# Lattice parameter a and band gap of crystals of space group Fm-3m that contain oxygen

This table gives lattice parameter a and band gap for 9 crystals of space group Fm-3m that contain oxygen. The values are not measured. They were calculated with LDA, using SIESTA. The mean atomic mass follows from the chemical formula alone, so it is not a calculated result.

<table>
<tr><th>crystal</th><th>mean atomic mass (u)</th><th>a (Å)</th><th>band gap (eV)</th></tr>
<tr><td>WPb3O6</td><td>90</td><td>8.4985</td><td>0.0</td></tr>
<tr><td>Ba2ZrMoO6</td><td>56</td><td>8.1327</td><td>0.0</td></tr>
<tr><td>Ba2ZrPdO6</td><td>57</td><td>8.0777</td><td>1.2</td></tr>
<tr><td>Ba2MgWO6</td><td>58</td><td>8.0085</td><td>2.8</td></tr>
<tr><td>Sr2ZnWO6</td><td>52</td><td>7.8582</td><td>2.8</td></tr>
<tr><td>Sr2ZnMoO6</td><td>43</td><td>7.8386</td><td>2.0</td></tr>
<tr><td>BaSrTi2O6</td><td>42</td><td>7.8136</td><td>1.8</td></tr>
<tr><td>Rb2NbVO6</td><td>41</td><td>7.8063</td><td>0.6</td></tr>
<tr><td>Sr2NbAlO6</td><td>39</td><td>7.7128</td><td>3.0</td></tr>
</table>

In general, the mean atomic mass is higher where the lattice parameter a is larger, although there are exceptions. Compare Ba2ZrMoO6 and Ba2MgWO6. Ba2ZrMoO6 has the larger lattice parameter a, 8.1327 Å against 8.0085 Å. Its mean atomic mass, however, is lower: 56 u against 58 u. LDA usually gives band gaps that are smaller than measured ones. Some of these crystals exist only on paper. Calculations like these do not show which of them can be made.